Here is what I got for 10 crystals of space group P4/mmm. The table lists their density of states near the Fermi level, degree of spin polarisation near the Fermi level and maximum atomic spin moment, all calculated with AM05 in SIESTA 5.4.2. All geometries had been relaxed with PBE before I ran these calculations.

```
crystal    DOS within 0.2 eV of the Fermi level (states/eV per atom)  degree of spin polarisation (%)  max. spin moment of an atom (μB)
Al2CoCu                                                          0.5                                3                             0.230
BaLaCo2O6                                                        0.8                               76                             1.760
MnGa                                                             0.5                               32                             2.542
Fe2CoNi                                                          1.2                               74                             2.732
Fe2NiRu                                                          1.8                               24                             2.751
CaFe2PbO6                                                        0.2                               23                             2.928
SrFe2PbO6                                                        0.2                               18                             2.948
FePd                                                             0.7                               64                             2.950
BaFe2PbO6                                                        0.2                               11                             2.973
Mn3Zn2Al                                                         0.8                               50                             3.076
```

The mean density of states near the Fermi level is 0.2 states/eV per atom among the 3 crystals that contain lead, against 0.9 states/eV per atom among those that don't. The degree of spin polarisation near the Fermi level and the density of states near the Fermi level follow each other fairly well: a higher degree of spin polarisation near the Fermi level mostly means a higher density of states near the Fermi level, with some exceptions. I'd point to FePd and Fe2NiRu as one exception. The degree of spin polarisation near the Fermi level is 64 % for FePd and 24 % for Fe2NiRu, while the density of states near the Fermi level is 0.7 states/eV per atom for FePd and 1.8 states/eV per atom for Fe2NiRu, so the density of states near the Fermi level of FePd is lower despite its higher degree of spin polarisation near the Fermi level.